Point defects in crystals that contain oxygen: maximum gap near the Fermi level and maximum atomic spin moment

Below are the calculated maximum gap near the Fermi level and maximum atomic spin moment of 13 point defects in crystals that contain oxygen. All values were obtained with PBEsol in Quantum ESPRESSO.

| crystal | crystal structure | defect | max. gap near the Fermi level (eV) | max. spin moment of an atom (μB) |
|---|---|---|---|---|
| ZnGa2O4 | spinel | Ga vacancy, cell of 27 atoms | 2.08 | 0.4 |
| LiVPO5 | Pnma | Zn-doped, cell of 32 atoms | 1.85 | 0.9 |
| LaMg2TaO6 | R-3 | Sr-doped, cell of 40 atoms | 4.23 | 0.1 |
| MgTiO3 | C2/m | Ti vacancy, cell of 29 atoms | 1.67 | 1.0 |
| TaInO4 | P2/c | In-on-Ta antisite, cell of 24 atoms | 3.43 | 0.3 |
| K3Mo2IO7 | P6_3/mmc | Nb-doped, cell of 26 atoms | 2.04 | 0.3 |
| NaCoO2 | R-3m | H interstitial, cell of 29 atoms | 0.58 | 0.7 |
| K2CdSe2O6 | R-3m | 12.5% Sr | 2.31 | 0.1 |
| Ti3GeO8 | C222 | 4.17% N | 1.53 | 0.5 |
| Al2O3 | C2/m | As-doped, cell of 60 atoms | 2.25 | 0.2 |
| ZnCoO3 | R-3 | Mg-doped, cell of 40 atoms | 0.58 | 0.7 |
| MgO | rock salt | close pair of N dopants, cell of 32 atoms | 3.28 | 0.6 |
| Zr3HfO8 | P-4m2 | 12.5% N | 1.31 | 0.6 |

Averaged over the 3 crystals that contain magnesium, the maximum gap near the Fermi level is 3.06 eV, against 1.80 eV for the rest. Where the maximum gap near the Fermi level is larger, the maximum atomic spin moment is usually smaller. MgO (close pair of N dopants) and Nb-doped K3Mo2IO7 run against this tendency: MgO (close pair of N dopants) has the larger maximum gap near the Fermi level (3.28 eV against 2.04 eV), yet its maximum atomic spin moment is larger (0.6 μB against 0.3 μB). The tendency also fails for Zn-doped LiVPO5 relative to Zr3HfO8 with 12.5% N. With a larger maximum gap near the Fermi level of 1.85 eV compared with 1.31 eV, Zn-doped LiVPO5 nevertheless shows a larger maximum atomic spin moment, 0.9 μB against 0.6 μB.